Here we list Poisson's ratio, Young's modulus and transverse speed of sound for 10 crystals that contain bismuth. The calculations used PBEsol and were run in the unnamed code.

| crystal | structure | Poisson's ratio | Young's modulus (GPa) | transverse speed of sound (km/s) |
|---|---|---|---|---|
| Li9Bi2Sb | Immm | 0.186 | 58.2 | 2.299 |
| Sr2Ca2BiSbO | I4mm | 0.221 | 78.6 | 2.484 |
| CdBi2O6 | Pmn2_1 | 0.269 | 130.9 | 2.520 |
| RbBiO2 | R-3m | 0.281 | 97.9 | 2.271 |
| Mg2Bi3SbO12 | Cmm2 | 0.291 | 177.5 | 3.062 |
| ZnBi2O6 | Pmn2_1 | 0.291 | 111.2 | 2.319 |
| Zr6GeBi2 | P-62m | 0.297 | 141.0 | 2.500 |
| Nb6BiSb | Pm-3 | 0.306 | 209.6 | 2.824 |
| V2Fe2BiSb | P-4m2 | 0.378 | 122.3 | 2.182 |
| In2Ag3BiO6 | C2/m | 0.390 | 75.5 | 1.895 |

- Among these crystals, the transverse speed of sound of Mg2Bi3SbO12 is highest, at 3.062 km/s. The transverse speed of sound of In2Ag3BiO6 is lowest, at 1.895 km/s.
- In most cases, the Young's modulus is higher where the transverse speed of sound is higher. This is a tendency, not a rule.
- Compare Sr2Ca2BiSbO and V2Fe2BiSb. Sr2Ca2BiSbO has the higher transverse speed of sound, 2.484 km/s against 2.182 km/s. But its Young's modulus is lower, 78.6 GPa against 122.3 GPa.